Below are the mean nearest-neighbour distance and longitudinal speed of sound of 11 crystals of three elements. The values come from PET-MAD-S 1.6 calculations done in UPET, not from measurement.

```
crystal   structure  mean nearest-neighbour distance (Å)  longitudinal speed of sound (km/s)
HfTaAl4       F-43m                                2.723                                5.90
ZnAgPt2        Pmmm                                2.714                                3.73
CuAgCl2      P4/mmm                                2.674                                3.39
Si5GeP8          Cc                                2.241                                6.52
Si4GeSn5        R3m                                2.563                                4.38
W3PN2           R32                                2.194                                4.97
CaLa3Sn2      P-3m1                                3.315                                3.44
In4Sb3P        Pmm2                                2.699                                3.74
AlIrMo6        Pm-3                                2.496                                5.71
GaInBi2        P3m1                                2.798                                2.93
CdSn2As2       R-3m                                2.790                                3.23
```

In most cases, the crystal with the higher longitudinal speed of sound has the smaller mean nearest-neighbour distance. Compare HfTaAl4 and CuAgCl2: HfTaAl4 has a higher longitudinal speed of sound, 5.90 km/s against 3.39 km/s, and still its mean nearest-neighbour distance of 2.723 Å is larger than the 2.674 Å of CuAgCl2. Although the longitudinal speed of sound of CuAgCl2 (3.39 km/s) is close to that of CaLa3Sn2 (3.44 km/s), their mean nearest-neighbour distance differs clearly, 2.674 Å for CuAgCl2 and 3.315 Å for CaLa3Sn2. The longitudinal speed of sound ranges from 2.93 km/s for GaInBi2 to 6.52 km/s for Si5GeP8.